Listed here are density, volume per atom and shear modulus for 15 crystals that contain carbon. They were obtained from calculations with SevenNet 0.13.0 at the SevenNet-0 level.

<table>
<tr><th>crystal</th><th>structure</th><th>density (g/cm³)</th><th>volume per atom (Å³)</th><th>shear modulus (GPa)</th></tr>
<tr><td>Ti4CN2</td><td>I4/mmm</td><td>4.983</td><td>11.02</td><td>161.56</td></tr>
<tr><td>TiC</td><td>rock salt</td><td>4.881</td><td>10.18</td><td>160.22</td></tr>
<tr><td>HfTi2CN2</td><td>Imm2</td><td>8.208</td><td>10.60</td><td>136.28</td></tr>
<tr><td>ScTaC2</td><td>R-3m</td><td>8.606</td><td>12.06</td><td>122.07</td></tr>
<tr><td>Si7GeC8</td><td>R3m</td><td>3.541</td><td>10.71</td><td>117.04</td></tr>
<tr><td>NbSi5C6</td><td>P3m1</td><td>3.815</td><td>11.08</td><td>100.06</td></tr>
<tr><td>TiNb3CN3</td><td>R3m</td><td>7.269</td><td>10.87</td><td>87.17</td></tr>
<tr><td>HfTiAsC</td><td>P4/mmm</td><td>8.391</td><td>15.50</td><td>83.92</td></tr>
<tr><td>Ti2Si3C5</td><td>P3m1</td><td>3.484</td><td>11.44</td><td>59.86</td></tr>
<tr><td>VSiC2</td><td>P3m1</td><td>4.003</td><td>10.69</td><td>54.96</td></tr>
<tr><td>Hf3AlC</td><td>Pm-3m</td><td>10.557</td><td>18.07</td><td>45.23</td></tr>
<tr><td>Ti3TaCN3</td><td>P-6m2</td><td>6.656</td><td>11.81</td><td>44.94</td></tr>
<tr><td>TaSnC2</td><td>P3m1</td><td>8.809</td><td>15.25</td><td>42.42</td></tr>
<tr><td>La2BC3</td><td>Amm2</td><td>5.134</td><td>17.50</td><td>27.89</td></tr>
<tr><td>NaAuC2N2</td><td>R-3</td><td>4.045</td><td>18.61</td><td>8.27</td></tr>
</table>

The shear modulus ranges from 8.27 GPa for NaAuC2N2 to 161.56 GPa for Ti4CN2. In general, the volume per atom is smaller where the shear modulus is higher. The relation is a tendency, not a rule.

ScTaC2 and VSiC2 do not follow this tendency. ScTaC2 has the higher shear modulus (122.07 GPa against 54.96 GPa), but its volume per atom (12.06 Å³) is larger than that of VSiC2 (10.69 Å³). Hf3AlC (shear modulus 45.23 GPa) and Ti3TaCN3 (shear modulus 44.94 GPa) are nearly matched in shear modulus. Their volumes per atom, 18.07 Å³ and 11.81 Å³, are not.